**Calculated maximum atomic spin moment and Fermi velocity of crystals of two elements**

Calculations with AM05 in Quantum ESPRESSO 7.5 gave the maximum atomic spin moment and Fermi velocity of 8 crystals of two elements, which the table reports. The column of mean atomic mass is derived from the formula alone.

| crystal | structure | mean atomic mass (u) | max. spin moment of an atom (μB) | mean Fermi velocity (×10⁵ m/s) |
|---|---|---|---|---|
| FePt3 | Cu3Au type | 160.3 | 3.3 | 3.2 |
| VPt3 | Cu3Au type | 159.0 | 1.3 | 2.7 |
| FeW3 | Fm-3m | 151.8 | 2.0 | 3.1 |
| FePt | R-3m | 125.5 | 2.9 | 4.4 |
| FePd3 | Cu3Au type | 93.8 | 3.3 | 2.8 |
| MnTe | NiAs type | 91.3 | 3.8 | 3.4 |
| NiPd | WC type | 82.6 | 0.9 | 2.2 |
| NiO | zinc blende | 37.3 | 1.3 | 2.7 |

As a tendency, the crystals with the higher Fermi velocities also have the larger maximum atomic spin moments. The tendency does not hold for FePt compared with FePt3. Although the Fermi velocity of FePt is higher, at 4.4 ×10⁵ m/s against 3.2 ×10⁵ m/s, its maximum atomic spin moment of 2.9 μB is smaller than the 3.3 μB of FePt3. Averaged over the 4 crystals that contain iron, the maximum atomic spin moment is 2.9 μB. For the remaining crystals it is 1.8 μB. The maximum atomic spin moment ranges from 0.9 μB for NiPd to 3.8 μB for MnTe.